Refractive index and basal-plane lattice thermal conductivity at 300 K of crystals of space group P3m1

For 9 crystals of space group P3m1, the refractive index and basal-plane lattice thermal conductivity at 300 K listed here come from calculations with PBEsol, carried out in the unnamed plane-wave code.

| crystal | long-wavelength refractive index | basal-plane lattice thermal conductivity at 300 K (W/(m K)) |
|---|---|---|
| Mg2ZnCdS4 | 2.25 | 10 |
| ScAl5N6 | 2.26 | 130 |
| Mg3Zn3Se2S4 | 2.32 | 12 |
| MgZn5Se2S4 | 2.47 | 14 |
| ScGa5N6 | 2.48 | 107 |
| Zn3CdSeS3 | 2.55 | 12 |
| Zn5CdSe2S4 | 2.56 | 10 |
| MgZn3Se4 | 2.58 | 12 |
| Al5InP6 | 2.95 | 42 |

The refractive index and the basal-plane lattice thermal conductivity at 300 K show no clear connection in this table. Mg2ZnCdS4 has the lowest refractive index in the table (2.25), and Al5InP6 the highest (2.95).